The following table collects the calculated volume per atom and maximum atomic spin moment of 11 crystals that contain oxygen. The calculations were carried out in VASP 6.6.1 at the PBE+U level.

| crystal | structure | volume per atom (Å³) | max. spin moment of an atom (μB) |
|---|---|---|---|
| KV3NiO9 | R3 | 18.32 | 1.8 |
| NiBiAsO5 | P-1 | 13.65 | 1.8 |
| LiVPd2O4 | P4/nmm | 12.46 | 1.9 |
| La4TiCr2O12 | R-3 | 12.30 | 2.0 |
| Ba3Cr2O7 | Cmce | 14.13 | 2.1 |
| K3Na3CoO4 | P6_3mc | 16.84 | 2.6 |
| MnCoSbO6 | P4_2nm | 10.70 | 3.2 |
| Fe6PbO8 | I4/mmm | 15.09 | 3.7 |
| GeFe2O4 | I4_1/amd | 11.09 | 3.7 |
| Ba4MnRe2O12 | R-3m | 14.44 | 4.6 |
| Rb2Mn2Ge2O7 | P-31m | 14.07 | 4.6 |

Of all crystals listed, KV3NiO9 has the largest volume per atom (18.32 Å³) and MnCoSbO6 the smallest (10.70 Å³). Within this table, the maximum atomic spin moment and the volume per atom show no clear relation.